**Comparison of Fermi velocity and density of states near the Fermi level across crystals that contain hafnium**

For 8 crystals that contain hafnium, the Fermi velocity and density of states near the Fermi level were calculated with PBEsol in GPAW. The results follow. Relaxation of the structures was done separately, with PBE, before the present calculations. The mean atomic mass is not a computed result. It follows from the chemical formula.

```
crystal     structure  mean Fermi velocity (×10⁵ m/s)  DOS within 0.2 eV of the Fermi level (states/eV per atom)  mean atomic mass (u)
HfTiSi   half-Heusler                            1.68                                                        2.4                    85
HfCoSi   half-Heusler                            1.65                                                        1.7                    89
YHfNbAl          Pmm2                            2.69                                                        1.2                    97
ZrHf2Nb          Pmm2                            3.05                                                        1.2                   135
HfTaSiC           R3m                            4.24                                                        0.6                   100
HfSiSnC          P3m1                            2.84                                                        0.6                    84
HfN         NiAs type                            5.68                                                        0.4                    96
HfMoP2           Imm2                            3.00                                                        0.2                    84
```

The Fermi velocity ranges from 1.65 ×10⁵ m/s for HfCoSi to 5.68 ×10⁵ m/s for HfN. Where the density of states near the Fermi level is higher, the Fermi velocity is mostly lower.

Compare ZrHf2Nb and HfSiSnC. The density of states near the Fermi level is higher for ZrHf2Nb (1.2 states/eV per atom) than for HfSiSnC (0.6 states/eV per atom), while the Fermi velocity is higher for ZrHf2Nb (3.05 ×10⁵ m/s) than for HfSiSnC (2.84 ×10⁵ m/s). HfTaSiC and HfMoP2 form a further exception. Although HfTaSiC has a higher density of states near the Fermi level (0.6 states/eV per atom, compared with 0.2 states/eV per atom for HfMoP2), its Fermi velocity is higher: 4.24 ×10⁵ m/s, compared with 3.00 ×10⁵ m/s.